This page collects the calculated mean nearest-neighbour distance, density, transverse speed of sound and longitudinal speed of sound of 11 crystals that contain tin, obtained with PET-OMat-S in UPET.

| crystal | structure | mean nearest-neighbour distance (Å) | density (g/cm³) | transverse speed of sound (km/s) | longitudinal speed of sound (km/s) |
|---|---|---|---|---|---|
| Ag5AuSn2 | Pmm2 | 2.9615 | 10.401 | 1.2 | 3.06 |
| CuAg2Sn | Pmn2_1 | 2.8554 | 9.267 | 1.4 | 3.39 |
| NbW2Si5Sn | Cm | 2.6454 | 8.802 | 3.8 | 6.29 |
| SiSn | zinc blende | 2.6292 | 4.355 | 2.9 | 4.82 |
| NiPdSn2 | Pmc2_1 | 2.6192 | 9.054 | 1.9 | 3.94 |
| Mg2ZrSnS6 | R3 | 2.5427 | 3.469 | 2.7 | 5.42 |
| ZnSnSbP | Pmm2 | 2.5372 | 5.033 | 2.3 | 4.05 |
| AlFe2Sn | R-3m | 2.5173 | 7.886 | 3.1 | 5.62 |
| Si3Sn | Cmcm | 2.4476 | 3.555 | 3.5 | 6.02 |
| K2WSnO6 | P4/mmm | 2.1353 | 5.879 | 4.0 | 6.63 |
| SnC3 | P-4m2 | 1.8058 | 6.182 | 4.0 | 7.32 |

Longitudinal speed of sound and transverse speed of sound mostly rise together: a higher longitudinal speed of sound usually means a higher transverse speed of sound. Mg2ZrSnS6 goes against this: its longitudinal speed of sound is higher than that of SiSn (5.42 km/s against 4.82 km/s), yet its transverse speed of sound is lower (2.7 km/s against 2.9 km/s).